Each row of the table belongs to one of 9 point defects in crystals that contain zinc and gives maximum gap near the Fermi level, distance to the site's neighbours, maximum atomic spin moment and change in volume per atom, calculated with PBEsol in the unnamed code.

```
crystal,crystal structure,defect,max. gap near the Fermi level (eV),mean distance to neighbours (Å),max. spin moment of an atom (μB),change in volume (%)
ZnAg2SnS4,Pmn2_1,"As-doped, cell of 32 atoms",0.2,2.5107,0.154,0.809
Mg2Zn3S5,R3m,"Sb-doped, cell of 40 atoms",1.3,2.6886,0.201,1.482
ZnCu2SiS4,Pmn2_1,"In-doped, cell of 32 atoms",0.5,2.6244,0.206,2.660
Mg7ZnS8,Cmmm,"Ag-doped, cell of 48 atoms",1.3,2.6172,0.211,0.242
ZnO,wurtzite,6.25% N,0.6,1.9257,0.256,-0.122
MgZn2O3,Pmm2,6.25% Ag,1.1,2.1979,0.267,1.131
Mg2Zn5O7,R3m,"Ag-doped, cell of 42 atoms",0.8,2.1905,0.269,1.226
Mg2ZnO3,P-3m1,4.17% N,1.7,2.0560,0.386,0.150
ZnS,wurtzite,12.5% Cr,0.7,2.3386,3.271,0.495
```

A tendency is clear: where the change in volume per atom is larger, the distance to the site's neighbours is mostly larger too. Against the trend, the distance to the site's neighbours of Ag-doped Mg2Zn5O7 (2.1905 Å) is smaller than that of Ag-doped Mg7ZnS8 (2.6172 Å), even though the change in volume per atom of Ag-doped Mg2Zn5O7 is larger, 1.226 % against 0.242 %. Looking at the change in volume per atom alone, the range runs from -0.122 % for ZnO with 6.25% N to 2.660 % for In-doped ZnCu2SiS4.